For 6 crystals of space group I-42m, the band gaps were calculated with PBE+rVV10L using VASP. The results are given below. The crystal structures had been relaxed beforehand with PBE. No calculation is involved in the mean atomic mass, which is determined by the formula.

| crystal | band gap (eV) | mean atomic mass (u) |
|---|---|---|
| NaLaZr2O6 | 3.660 | 44 |
| Zr3TiO8 | 3.319 | 37 |
| NaLaHf2O6 | 3.925 | 61 |
| Zr3HfO8 | 4.157 | 48 |
| MnAu4O4 | 0.000 | 101 |
| Zr3SnO8 | 3.673 | 43 |

Of the crystals listed, Zr3HfO8 has the largest band gap (4.157 eV) and MnAu4O4 the smallest band gap (0.000 eV). Sorting by the band gap does not bring the mean atomic mass into any recognizable order.